Listed here are 8 point defects in crystals that contain germanium with their outward shift of the neighbours and density of states near the Fermi level, calculated with PBE in VASP.

```
crystal,crystal structure,defect,mean outward shift of neighbours (Å),DOS within 0.4 eV of the Fermi level (states/eV per atom)
V4GeS8,F-43m,"S vacancy (4-fold site), cell of 25 atoms",0.03,0.5
WMo3Si4Ge4,P4mm,"Si vacancy (next to 4 Ge, 5 Mo and 1 Si), cell of 23 atoms",-0.02,0.4
Mg5Ge,R32,"Mg vacancy (next to 3 Ge and 9 Mg), cell of 23 atoms",-0.03,0.4
ZrTi3Si3Ge,Pm,"Ti-on-Zr antisite, cell of 32 atoms",-0.05,0.4
GeSb2Te4,R-3m,"Sb vacancy, cell of 27 atoms",-0.13,0.5
Si4Ge6SnPb,Pm,"Ge vacancy (site 6 of 6), cell of 23 atoms",-0.28,0.2
GeSn,P3m1,"Ge vacancy (next to 3 Ge and 1 Sn), cell of 31 atoms",-0.53,0.3
Si2Ge3Sn,P3m1,"Ge vacancy (next to 4 Si), cell of 23 atoms",-0.62,0.2
```

At 0.03 Å, the outward shift of the neighbours of the S vacancy in V4GeS8 is the largest in the set. The outward shift of the neighbours of the Ge vacancy in Si2Ge3Sn is the smallest, at −0.62 Å. Crystals with a larger outward shift of the neighbours mostly have a higher density of states near the Fermi level as well. The tendency does not hold for the Si vacancy in WMo3Si4Ge4 and the Sb vacancy in GeSb2Te4. Although the outward shift of the neighbours of the Si vacancy in WMo3Si4Ge4 is larger (−0.02 Å against −0.13 Å), its density of states near the Fermi level is lower (0.4 states/eV per atom against 0.5 states/eV per atom). Averaged over the 3 crystals that contain tin, the outward shift of the neighbours is −0.48 Å. The other crystals average −0.04 Å.